# Calculated Debye temperature, formation energy and Young's modulus across crystals of four elements

For 13 crystals of four elements, the table gives the Debye temperature, formation energy and Young's modulus that SevenNet yields at the SevenNet-0+D3(BJ) level. The mean atomic mass does not come from the calculations but follows from the formula.

| crystal | structure | elastic Debye temperature (K) | mean atomic mass (u) | formation energy (eV/atom) | Young's modulus (GPa) |
|---|---|---|---|---|---|
| Hg3PBrO4 | P2_13 | 108.1 | 86.3 | -1.19 | 16 |
| SbAsTe2S | R3m | 115.2 | 96.8 | -0.14 | 18 |
| Sc2ZnSe2S2 | Cmm2 | 208.0 | 53.9 | -1.31 | 32 |
| MgCdGe2As4 | I-4 | 190.6 | 72.7 | -0.15 | 37 |
| CuBSeS | P-4 | 335.8 | 46.3 | -0.30 | 85 |
| MgZnSiO4 | Cm | 438.0 | 26.0 | -2.33 | 89 |
| MgZnSn2O6 | Pm | 395.5 | 42.3 | -1.78 | 117 |
| Y2ScAlO6 | C2/m | 543.4 | 34.6 | -3.51 | 180 |
| Sr2HfSnO6 | C2/m | 445.2 | 56.8 | -2.97 | 184 |
| Ba3HfSn2O9 | P4/mmm | 472.7 | 64.8 | -2.75 | 225 |
| Al2Ga3InN6 | P31m | 593.4 | 38.5 | -0.82 | 232 |
| MgZnAl4O8 | F-43m | 739.5 | 23.3 | -2.91 | 233 |
| YSc4AlN6 | Cm | 721.1 | 31.6 | -1.88 | 282 |

The Debye temperature ranges from 108.1 K for Hg3PBrO4 to 739.5 K for MgZnAl4O8. Crystals with a higher Debye temperature mostly have a higher Young's modulus as well. One exception involves Sc2ZnSe2S2 and MgCdGe2As4. The Debye temperature of Sc2ZnSe2S2 is higher (208.0 K against 190.6 K), but its Young's modulus is lower (32 GPa against 37 GPa).